Computed values for crystals of space group Cm: effective hole mass and density

Below are the effective hole mass and density of 15 crystals of space group Cm. None of these numbers comes from experiment. They were all calculated in VASP 6.6.1 at the PBE level.

| crystal | hole mass (mₑ) | density (g/cm³) |
|---|---|---|
| HfGeSn2N4 | 0.59 | 7.1 |
| Zn2HgPbTe4 | 0.26 | 6.4 |
| Al3GaIn2N6 | 0.58 | 5.2 |
| CaZnCd2O4 | 0.54 | 5.1 |
| Mg3Sn2PbSe3S3 | 0.28 | 5.0 |
| MgZn3Te4 | 0.26 | 4.9 |
| YSc3ZrHfO10 | 1.74 | 4.8 |
| Zr4SN4O | 0.78 | 4.5 |
| InB2N3 | 1.19 | 4.5 |
| Al4GaSb5 | 0.13 | 4.3 |
| Al4GaIn2As6P | 0.15 | 4.3 |
| Al2GaInAsP3 | 0.21 | 3.7 |
| Mg2TiSiO6 | 3.67 | 3.6 |
| MgZn3S4 | 0.52 | 3.5 |
| K2Na5AgSe4 | 1.32 | 3.1 |

Look at the effective hole mass and density columns side by side. No clear trend appears in this set. A similar effective hole mass does not mean a similar density. HfGeSn2N4 and Al3GaIn2N6 show this. The effective hole mass is 0.59 mₑ against 0.58 mₑ, but the density is 7.1 g/cm³ against 5.2 g/cm³. Start with the extremes. HfGeSn2N4 has the highest density in the table, at 7.1 g/cm³. K2Na5AgSe4 has the lowest, at 3.1 g/cm³.